The lattice parameter a and density of crystals of space group P2_1/c that contain nitrogen

For this exercise, the lattice parameter a and density of 13 crystals of space group P2_1/c that contain nitrogen were calculated with PBEsol, using VASP, and collected in the table below.

\begin{tabular}{lrr}
\hline
crystal & a (Å) & density (g/cm³) \\
\hline
LiBeN & 4.52 & 2.0 \\
TiMoN & 4.97 & 7.4 \\
LiCdN & 5.09 & 5.5 \\
SbNO & 5.19 & 7.1 \\
LiScI2N2 & 5.20 & 3.4 \\
TaSN & 5.28 & 9.5 \\
TaSeN & 5.33 & 10.6 \\
ZrNF & 5.35 & 5.5 \\
ZnGeN2 & 5.48 & 5.8 \\
MgGeN2 & 5.53 & 4.2 \\
Na3BN2 & 5.69 & 2.2 \\
BeInN & 6.10 & 5.8 \\
SrVN2 & 6.29 & 4.7 \\
\hline
\end{tabular}

Reading down the column, we found the largest lattice parameter a for SrVN2 (6.29 Å) and the smallest lattice parameter a for LiBeN (4.52 Å). Sorting the crystals by lattice parameter a left their density values in no recognisable order. We split the table into the 3 crystals that contain lithium and the others. The mean lattice parameter a was 4.94 Å for the first group and 5.52 Å for the second. Although their lattice parameters a were close (5.33 Å for TaSeN, 5.35 Å for ZrNF), the densities differed clearly: 10.6 g/cm³ against 5.5 g/cm³.